For 8 crystals of space group P3m1, elastic constant C13, elastic constant C11, minimum optical phonon frequency and bulk modulus were calculated with PET-OMat-S using UPET and are tabulated below.

```
crystal     C13 (GPa)  C11 (GPa)  min. optical phonon at Γ (cm⁻¹)  bulk modulus (GPa)
TiVMoN3           233     445.22                           116.68               288.4
NbCrMo2C2         152     423.05                            72.46               235.1
Co8NiMo           104     299.83                            46.63               188.7
ZnCd2CuO4          84     126.58                            33.86               100.5
Y3Sc2AlN6          80     319.28                            74.60               172.8
AlCoCu             79     209.28                           112.10               132.3
Be3Cd3TeS5         43      71.31                            16.80                57.2
MgSiAs2            31      63.23                            63.72                48.8
```

At 116.68 cm⁻¹, the minimum optical phonon frequency of TiVMoN3 is the highest minimum optical phonon frequency in the table. At 16.80 cm⁻¹, that of Be3Cd3TeS5 is the lowest minimum optical phonon frequency. Where the minimum optical phonon frequency is higher, the elastic constant C11 is mostly higher as well. Compared with NbCrMo2C2, AlCoCu has the higher minimum optical phonon frequency (112.10 cm⁻¹ against 72.46 cm⁻¹), yet its elastic constant C11 of 209.28 GPa is lower than the 423.05 GPa of NbCrMo2C2.